Crystals that contain zirconium: calculated mean nearest-neighbour distance and density of states near the Fermi level

For 9 crystals that contain zirconium I calculated the mean nearest-neighbour distance and density of states near the Fermi level with AM05, running the calculations in SIESTA. The results are in the table that follows. I did not calculate the mean atomic mass. It comes directly from the chemical formula.

```
crystal    structure  mean nearest-neighbour distance (Å)  DOS within 0.2 eV of the Fermi level (states/eV per atom)  mean atomic mass (u)
Sr2ZrNbO6       I4/m                               2.1466                                                       0.23                  45.5
ZrTiVSi3        Amm2                               2.6089                                                       0.48                  45.7
ZrC             R-3m                               1.8266                                                       0.53                  51.6
ZrHfTi2N4       P2/m                               2.1644                                                       0.38                  52.7
Zr2Nb2N3      I4/mmm                               2.1699                                                       0.46                  58.6
ZrAlCu          Imma                               2.6930                                                       1.14                  60.6
ZrCu            Cmcm                               2.6195                                                       0.91                  77.4
ZrCu          P4/nmm                               2.6811                                                       0.58                  77.4
ZrHf         WC type                               3.1276                                                       0.90                 134.9
```

As a tendency, the mean atomic mass and the mean nearest-neighbour distance rise together in this table. The tendency does not hold for ZrHfTi2N4 and ZrTiVSi3. The mean atomic mass of ZrHfTi2N4 is 52.7 u and that of ZrTiVSi3 is 45.7 u, but the mean nearest-neighbour distance of ZrHfTi2N4, 2.1644 Å, is smaller than the 2.6089 Å of ZrTiVSi3. Of all the crystals here, ZrHf has the largest mean nearest-neighbour distance (3.1276 Å), while ZrC has the smallest (1.8266 Å).

Not all of these crystals are known to be makeable, and calculations of this kind cannot settle that. Some exist only on paper.